Calculated values of density of states near the Fermi level, change in volume per atom, distance to the site's neighbours and substitution energy are given for 8 point defects in crystals that contain molybdenum. All calculations were carried out in VASP 6.6.1 at the r2SCAN level.

| crystal | crystal structure | defect | DOS within 0.4 eV of the Fermi level (states/eV per atom) | change in volume (%) | mean distance to neighbours (Å) | substitution energy (eV) |
|---|---|---|---|---|---|---|
| W2MoC3 | P-6m2 | B-doped, cell of 24 atoms | 0.217 | 0.704 | 2.22 | 0.8 |
| HfMoCN | P3m1 | O-doped, cell of 36 atoms | 0.356 | 0.163 | 2.28 | −1.8 |
| MoN | P6_3mc | Ag-doped, cell of 32 atoms | 0.392 | 1.616 | 2.32 | 4.1 |
| MoP | WC type | K-doped, cell of 36 atoms | 0.384 | 3.059 | 2.64 | 5.3 |
| Mo3Si | Fm-3m | Ga-doped, cell of 32 atoms | 0.694 | 0.562 | 2.70 | 0.6 |
| TiAl6Mo | C2/m | Zn-doped, cell of 24 atoms | 0.268 | −0.266 | 2.77 | 0.3 |
| Al5Mo | P6_322 | Pb-doped, cell of 36 atoms | 0.197 | 2.221 | 2.87 | 2.5 |
| ZrMo2 | cubic Laves | Y-doped, cell of 24 atoms | 0.613 | 0.879 | 3.21 | 0.9 |

In this table, the density of states near the Fermi level does not follow the distance to the site's neighbours in any clear way.

All defects are treated as neutral. Their energies refer to atoms exchanged with the pure elements.